Below are the mean nearest-neighbour distance and band gap of 20 single layers. None of these numbers comes from experiment. They were all calculated in VASP 6.6.1 at the LAK level.

| crystal | mean nearest-neighbour distance (Å) | band gap (eV) |
|---|---|---|
| ZrSiTe | 2.81 | 0.00 |
| C | 1.42 | 0.00 |
| Si | 2.24 | 0.00 |
| BSb | 2.16 | 0.29 |
| GeSb2Te4 | 3.02 | 0.58 |
| GeBi2Te4 | 3.07 | 0.59 |
| ScSbTe2S | 2.85 | 1.29 |
| ZrSeS | 2.63 | 1.37 |
| Pt2SnTe3SeS2 | 2.55 | 1.45 |
| Bi2S3 | 2.81 | 1.67 |
| Sn2SeS3 | 2.61 | 1.74 |
| Pb2SeS | 2.74 | 2.11 |
| GeS2 | 2.25 | 2.12 |
| GaInSeS | 2.52 | 2.18 |
| GaN | 1.86 | 2.52 |
| Bi2Br5Cl | 2.85 | 3.54 |
| Bi2Br3Cl3 | 2.80 | 3.67 |
| Bi2BrCl5 | 2.76 | 3.83 |
| LiBrO4 | 1.69 | 4.30 |
| LiBr | 2.51 | 6.24 |

Look at the band gap and mean nearest-neighbour distance columns side by side. No clear trend appears in this set. Start with the extremes. GeBi2Te4 has the largest mean nearest-neighbour distance in the table, at 3.07 Å. C has the smallest, at 1.42 Å.